# Results for point defects in crystals that contain sulfur: distance to the site's neighbours, density of states near the Fermi level and change in volume per atom

This entry records the distance to the site's neighbours, density of states near the Fermi level and change in volume per atom of 8 point defects in crystals that contain sulfur. The values came from HSE06 calculations run in the unnamed code.

<table>
<tr><th>crystal</th><th>crystal structure</th><th>defect</th><th>mean distance to neighbours (Å)</th><th>DOS within 0.4 eV of the Fermi level (states/eV per atom)</th><th>change in volume (%)</th></tr>
<tr><td>Cu3SbS4</td><td>I-42m</td><td>25% N</td><td>1.96</td><td>0.42</td><td>-11.651</td></tr>
<tr><td>TiS</td><td>NiAs type</td><td>12.5% Se</td><td>2.53</td><td>0.38</td><td>2.019</td></tr>
<tr><td>Cu2GeS3</td><td>Imm2</td><td>Si-doped, cell of 30 atoms</td><td>2.17</td><td>0.01</td><td>-0.878</td></tr>
<tr><td>ScS</td><td>rock salt</td><td>12.5% Se</td><td>2.79</td><td>0.36</td><td>2.485</td></tr>
<tr><td>V5S4</td><td>I4/m</td><td>I-doped, cell of 27 atoms</td><td>2.65</td><td>0.41</td><td>2.788</td></tr>
<tr><td>Zr2S</td><td>CdI2 type</td><td>Cl-doped, cell of 27 atoms</td><td>2.63</td><td>0.35</td><td>0.098</td></tr>
<tr><td>Nb3S4</td><td>P6_3/m</td><td>Te-doped, cell of 28 atoms</td><td>2.76</td><td>0.32</td><td>3.716</td></tr>
<tr><td>NbS</td><td>NiAs type</td><td>Te-doped, cell of 36 atoms</td><td>2.77</td><td>0.50</td><td>2.716</td></tr>
</table>

Of the crystals in the table, ScS with 12.5% Se had the largest distance to the site's neighbours (2.79 Å) and Cu3SbS4 with 25% N the smallest distance to the site's neighbours (1.96 Å). In most cases, a crystal with a larger distance to the site's neighbours also showed a larger change in volume per atom. ScS with 12.5% Se and I-doped V5S4 were one exception. Although ScS with 12.5% Se had the larger distance to the site's neighbours (2.79 Å, against 2.65 Å for I-doped V5S4), its change in volume per atom of 2.485 % was smaller than the 2.788 % of I-doped V5S4.